Formation energy and band gap across a set of crystals that contain sodium

For this exercise we calculated the formation energy and band gap of 7 crystals that contain sodium with PBEsol, using VASP 6.6.1, and collected the results in the table.

```
crystal           formation energy (eV/atom)  band gap (eV)
NaLi3B4O8 (P1)                        -2.387            4.8
Na2HgGeO4 (Pmm2)                      -1.204            0.0
Na3Li2F5 (R-3m)                       -2.781            6.8
Na3LiC2O6 (Cm)                        -1.790            3.9
Na5Li3O4 (P-43m)                      -1.370            2.7
K2Na3CuSb2 (R3m)                      -0.345            0.7
Na5LiTe6 (P-62m)                      -0.670            0.0
```

In most cases, the crystal with the larger band gap has the lower formation energy. The tendency does not hold for K2Na3CuSb2 and Na2HgGeO4. The band gap of K2Na3CuSb2 is larger, 0.7 eV against 0.0 eV, but its formation energy, -0.345 eV/atom, is higher than that of Na2HgGeO4, -1.204 eV/atom. No crystal in the table exceeds K2Na3CuSb2 in formation energy (-0.345 eV/atom), and none falls below Na3Li2F5 (-2.781 eV/atom).